### Table of change in volume per atom and maximum gap near the Fermi level for point defects in crystals that contain arsenic

VASP was used with PBEsol for all entries. The table holds change in volume per atom and maximum gap near the Fermi level. It covers 8 point defects in crystals that contain arsenic.

```
crystal      crystal structure                                                                defect  change in volume (%)  max. gap near the Fermi level (eV)
BeSiAs2                  I-42d                                            Ge-doped, cell of 32 atoms                   0.0                                0.58
GaBAsP                     R3m  Si-doped, −1.2% biaxial strain in the (0001) plane, cell of 28 atoms                   0.1                                0.46
Al3InAs4                 P-43m                                            Si-doped, cell of 32 atoms                   0.1                                1.18
BAsO4                      I-4                                            Ge-doped, cell of 30 atoms                   1.1                                4.23
Al2Ga5As6P                 R3m                                            Te-doped, cell of 42 atoms                   2.2                                0.58
Al3Sb2As                  P3m1                                                              6.25% Si                  -1.2                                0.24
AlIn3Sb2As2                 C2                                                                25% Si                  -3.0                                0.21
Ca2Mg4Bi3As               P3m1                                                              8.33% In                   0.8                                0.33
```

The change in volume per atom tends to follow the maximum gap near the Fermi level. Crystals whose maximum gap near the Fermi level is larger mostly have a change in volume per atom that is larger. Not every pair fits. Ge-doped BeSiAs2 has the larger maximum gap near the Fermi level, 0.58 eV compared with 0.33 eV for Ca2Mg4Bi3As with 8.33% In. Its change in volume per atom, 0.0 %, is smaller than the 0.8 % of Ca2Mg4Bi3As with 8.33% In.